## Calculated Young's modulus and elastic constant C33 of crystals of space group R3m that contain iodine

Listed below are the Young's modulus and elastic constant C33 of 9 crystals of space group R3m that contain iodine. All values were calculated with SevenNet-l3i5+D3(BJ) in SevenNet 0.13.0. Not all of these crystals are necessarily accessible in practice. Some exist only on paper, and the calculations do not settle this.

```
crystal     Young's modulus (GPa)  C33 (GPa)
CsKSI3Br3                       7       18.9
Cs2HfI3Cl3                     12       19.8
Zn2PI                          40       64.0
Cs2PbI3Cl3                     11       20.4
Mg2SbI                         23       46.7
Cs2SnI3Cl3                     13       20.5
Cs2GeI3Cl3                     13       20.6
Cs2SI3Br3                       8       16.4
KYI2F2                         31       51.1
```

Among these crystals, Zn2PI has the highest Young's modulus, at 40 GPa, and CsKSI3Br3 the lowest Young's modulus, at 7 GPa. Where the elastic constant C33 is higher, the Young's modulus is mostly higher as well. Compared with Cs2SI3Br3, CsKSI3Br3 has the higher elastic constant C33 (18.9 GPa against 16.4 GPa), yet its Young's modulus is lower, at 7 GPa against 8 GPa.